Ionisation energy, electron affinity and band gap for a set of films with (100) faces

The table below lists the ionisation energy, electron affinity and band gap of 11 films with (100) faces, all calculated with LDA in CP2K. All calculations start from structures relaxed earlier with r2SCAN.

| crystal | crystal structure | film | ionisation energy (eV) | electron affinity (eV) | band gap (eV) |
|---|---|---|---|---|---|
| YSc4N5(100) | I4/m | 14.4 Å | 3.831 | 3.64 | 0.2 |
| Ga3In2SbAs4(100) | I-4m2 | 8.4 Å | 4.570 | 4.09 | 0.5 |
| Hg5TeSe4(100) | I-4m2 | 6.6 Å | 5.257 | 4.70 | 0.6 |
| Si3Sn(100) | P2/m | 11.4 Å, H-capped | 4.526 | 3.96 | 0.6 |
| InAgS2(100) | Pna2_1 | 10.5 Å | 5.918 | 5.12 | 0.8 |
| In3As2P(100) | Imm2 | 8.5 Å | 5.118 | 4.22 | 0.9 |
| SiSn(100) | Imm2 | 8.4 Å, H-capped | 4.571 | 3.42 | 1.2 |
| SiGe2(100) | Imma | 4.0 Å, H-capped | 4.763 | 2.63 | 2.1 |
| TiGeO4(100) | I-4m2 | 7.4 Å | 7.537 | 4.67 | 2.9 |
| Al2O3(100) | C2/m | 17.2 Å | 7.073 | 2.70 | 4.4 |
| KHF2(100) | I4/mcm | 11.2 Å | 8.552 | 1.72 | 6.8 |

On the whole, a higher ionisation energy goes with a larger band gap in this table. Against this trend, Hg5TeSe4(100) has a higher ionisation energy than SiSn(100) (5.257 eV and 4.571 eV), but a band gap that is smaller, 0.6 eV as opposed to 1.2 eV. The ionisation energy spans from 3.831 eV for YSc4N5(100) up to 8.552 eV for KHF2(100).